### Sheets that contain tellurium: ionisation energy and minimum direct gap

The table below lists ionisation energy and minimum direct gap for 8 sheets that contain tellurium. These are calculated values, obtained with LDA using Quantum ESPRESSO. For the structures themselves, a relaxation with PBE+D3(BJ) was done first, and these calculations start from it.

```
crystal,form,ionisation energy (eV),minimum direct gap (eV)
Sb2Te3,3 layers,4.854,0.250
PtTe2,"parallel, Te over Te",4.717,0.489
Sb2Te2Se,3 layers,4.946,0.243
Hf3TeSe5,single layer,5.427,1.223
InTe,single layer,5.689,1.506
GaTe,"turned 180°, Te over a hollow",5.036,1.094
GaGeTe,2 layers,4.901,0.478
Sc2Te3,3 layers,5.330,0.878
```

The minimum direct gap and the ionisation energy broadly move together here. A larger minimum direct gap usually means a higher ionisation energy, though not in every case. An example that does not fit is PtTe2 against Sb2Te2Se: 0.489 eV against 0.243 eV in minimum direct gap, but 4.717 eV against 4.946 eV in ionisation energy, so the ionisation energy of PtTe2 is lower. At the top end of the ionisation energy column sits InTe with 5.689 eV. At the bottom end sits PtTe2 with 4.717 eV.